**A table of crystals of three elements and their volume per atom and extinction coefficient at 193 nm**

Here we look at 7 crystals of three elements. For each one, the table gives the volume per atom and extinction coefficient at 193 nm, calculated with HSE06 using VASP.

```
crystal                    volume per atom (Å³)  extinction coefficient at 193 nm
Ba2SnO4 (I4/mmm)                         16.351                              0.35
LaInO3 (cubic perovskite)                14.091                              1.33
CaHF (P4/nmm)                            13.568                              0.41
GeSnO3 (cubic perovskite)                12.833                              2.03
Mg5CdO6 (P-6m2)                          11.961                              0.25
LaAlO3 (cubic perovskite)                10.773                              0.03
Mg3BN3 (P4/mmm)                          10.624                              0.49
```

Of all the crystals in the table, Ba2SnO4 has the largest volume per atom, 16.351 Å³, and Mg3BN3 has the smallest, 10.624 Å³. The extinction coefficient at 193 nm does not follow the volume per atom in any clear way for these crystals.